Calculated bulk modulus and elastic constant C11 of crystals that contain titanium

Here are the calculated bulk modulus and elastic constant C11 of 11 crystals that contain titanium. Method: PET-OMat-S, run in UPET 0.3.1. Mean atomic masses come from the formulas, not from the calculations.

| crystal | structure | bulk modulus (GPa) | C11 (GPa) | mean atomic mass (u) |
|---|---|---|---|---|
| MgTiIn2S6 | R3 | 70.23 | 115.1 | 49 |
| ZrTi3NbN5 | I4mm | 266.97 | 445.6 | 40 |
| Ti2RuC2N | P-3m1 | 271.83 | 417.9 | 39 |
| TiNiGe | half-Heusler | 145.02 | 237.9 | 60 |
| TiPd5 | F-43m | 155.75 | 218.2 | 97 |
| TiNbAl2Ni4 | P4/mmm | 172.04 | 261.1 | 54 |
| TiNb2CoCu6 | P4mm | 151.39 | 163.7 | 67 |
| Ti2TaW5 | I4/mmm | 222.50 | 295.1 | 149 |
| HfTiCoSi2 | I-4m2 | 158.78 | 198.5 | 68 |
| ZrTiSi | P4/nmm | 122.86 | 156.6 | 56 |
| Ti2GaFe3 | P6_3/mmc | 161.01 | 285.7 | 55 |

The highest elastic constant C11 is found for ZrTi3NbN5 (445.6 GPa), the lowest elastic constant C11 for MgTiIn2S6 (115.1 GPa). Where the bulk modulus is higher, the elastic constant C11 is usually higher too. HfTiCoSi2 is an exception. Its bulk modulus is higher than that of TiNiGe (158.78 GPa against 145.02 GPa), but its elastic constant C11 is lower (198.5 GPa against 237.9 GPa).